The values in the table are not measured but calculated: volume per atom and density for 16 crystals of space group R-3m, obtained with PBE+D3(BJ) in the unnamed code. The mean atomic mass in the table is simply derived from the formula of each crystal.

| crystal | volume per atom (Å³) | density (g/cm³) | mean atomic mass (u) |
|---|---|---|---|
| Ag2ClF | 17 | 6 | 68 |
| HfCl2 | 20 | 7 | 83 |
| InSb | 28 | 7 | 118 |
| CaIrN2 | 11 | 9 | 65 |
| K | 78 | 1 | 39 |
| Hg | 25 | 13 | 201 |
| Te | 31 | 7 | 128 |
| B | 7 | 3 | 11 |
| PtC2 | 10 | 12 | 73 |
| C | 9 | 2 | 12 |
| BeF | 9 | 3 | 14 |
| YZr2 | 25 | 6 | 90 |
| BN | 9 | 2 | 12 |
| InSe | 29 | 5 | 97 |
| S | 17 | 3 | 32 |
| RbAs2 | 31 | 4 | 78 |

The density ranges from 1 g/cm³ for K up to 13 g/cm³ for Hg. Crystals with a higher density mostly have a higher mean atomic mass as well. A case that runs against it is CaIrN2, whose density of 9 g/cm³ exceeds the 5 g/cm³ of InSe, while its mean atomic mass of 65 u is lower than the value for InSe, 97 u. For InSe, the heavier atoms would by themselves raise the density. Each atom, however, occupies more room than in CaIrN2 (29 Å³ against 11 Å³), and this is why InSe ends up the less dense of the two. We see the same departure from the trend for B and K. Although B has a higher density than K (3 g/cm³ versus 1 g/cm³), its mean atomic mass (11 u) is lower than that of K (39 u). Why is K less dense than B when its atoms are heavier? Its atoms take up more room, 78 Å³ against 7 Å³ per atom, and that accounts for the difference.